## Computed band gap and effective hole mass in crystals that contain silicon

The table below lists the band gap and effective hole mass of 7 crystals that contain silicon. I calculated all values with mBJ in VASP. All calculations start from structures relaxed with another method, HSE06.

```
crystal             band gap (eV)  hole mass (mₑ)
CdCu2SiTe4 (I-42m)           0.96             0.3
Ag2HgSiTe3O (Cm)             0.99             0.5
ZrHfSiGeO8 (I-4m2)           5.95             3.3
ZnSiN2 (Pna2_1)              4.42             1.4
Cd2Si2AsP3 (C2)              1.99             0.4
SiC (zinc blende)            2.34             0.5
SiC (P3m1)                   2.71             0.6
```

As a rule, where the band gap is larger, the effective hole mass is larger too. Compare Cd2Si2AsP3 with Ag2HgSiTe3O: with band gap values of 1.99 eV and 0.99 eV, the band gap of Cd2Si2AsP3 is larger. Its effective hole mass, however, is smaller, at 0.4 mₑ against 0.5 mₑ. The largest band gap in the table belongs to ZrHfSiGeO8 (5.95 eV), the smallest to CdCu2SiTe4 (0.96 eV).